Films with (0001) faces: surface energy and work function

Here we collect 7 films with (0001) faces. For each one the table gives the surface energy and work function, calculated with PBEsol using Quantum ESPRESSO.

```
crystal      crystal structure    film  surface energy (J/m²)  work function (eV)
B(0001)                   R-3m   4.2 Å                    3.6                 5.2
Ru3W(0001)            P6_3/mmc   4.3 Å                    2.8                 5.0
Zr3C2(0001)               R-3c   5.4 Å                    2.6                 4.2
TaSi2(0001)             P6_222   4.4 Å                    2.4                 4.4
MoSi2(0001)             P6_222   8.8 Å                    2.3                 4.3
Mg3Au(0001)           P6_3/mmc  12.7 Å                    1.0                 3.4
Mg(0001)                  R-3m  13.0 Å                    0.6                 3.8
```

If you compare pairs of crystals, the one with the larger work function mostly also has the higher surface energy. The tendency does not hold for TaSi2(0001) and Zr3C2(0001). The work function of TaSi2(0001) is 4.4 eV and that of Zr3C2(0001) is 4.2 eV, but the surface energy of TaSi2(0001) (2.4 J/m²) is lower than that of Zr3C2(0001) (2.6 J/m²). The work function ranges from 3.4 eV for Mg3Au(0001) up to 5.2 eV for B(0001).